Computed band gap, density, mean nearest-neighbour distance and elastic constant C11 for crystals that contain strontium

We calculated the band gap, density, mean nearest-neighbour distance and elastic constant C11 of 9 crystals that contain strontium with rev-vdW-DF2, using CP2K 2026.2, and list them in the following table.

<table>
<tr><th>crystal</th><th>structure</th><th>band gap (eV)</th><th>density (g/cm³)</th><th>mean nearest-neighbour distance (Å)</th><th>C11 (GPa)</th></tr>
<tr><td>SrHfO3</td><td>cubic perovskite</td><td>3.77</td><td>7.517</td><td>2.22</td><td>350</td></tr>
<tr><td>SrAl2Te4</td><td>I422</td><td>1.57</td><td>4.636</td><td>2.77</td><td>39</td></tr>
<tr><td>SrP2C</td><td>R-3m</td><td>0.93</td><td>2.196</td><td>2.02</td><td>32</td></tr>
<tr><td>SrSnO3</td><td>cubic perovskite</td><td>0.70</td><td>6.033</td><td>2.23</td><td>265</td></tr>
<tr><td>Sr2Bi2Se5</td><td>P-3m1</td><td>0.58</td><td>6.006</td><td>3.02</td><td>80</td></tr>
<tr><td>Sr2ZnP2</td><td>I4/mmm</td><td>0.34</td><td>3.400</td><td>2.54</td><td>81</td></tr>
<tr><td>SrHfN2</td><td>R-3m</td><td>0.27</td><td>8.549</td><td>2.35</td><td>326</td></tr>
<tr><td>SrZrN2</td><td>R-3m</td><td>0.20</td><td>5.832</td><td>2.38</td><td>310</td></tr>
<tr><td>CsSr4</td><td>R-3m</td><td>0.00</td><td>2.666</td><td>4.28</td><td>18</td></tr>
</table>

Across the table, a higher elastic constant C11 and a higher density generally occur together. The trend does not hold for SrHfO3 and SrHfN2, among others: SrHfO3 has the higher elastic constant C11 of the two (350 GPa against 326 GPa) but a lower density (7.517 g/cm³ against 8.549 g/cm³).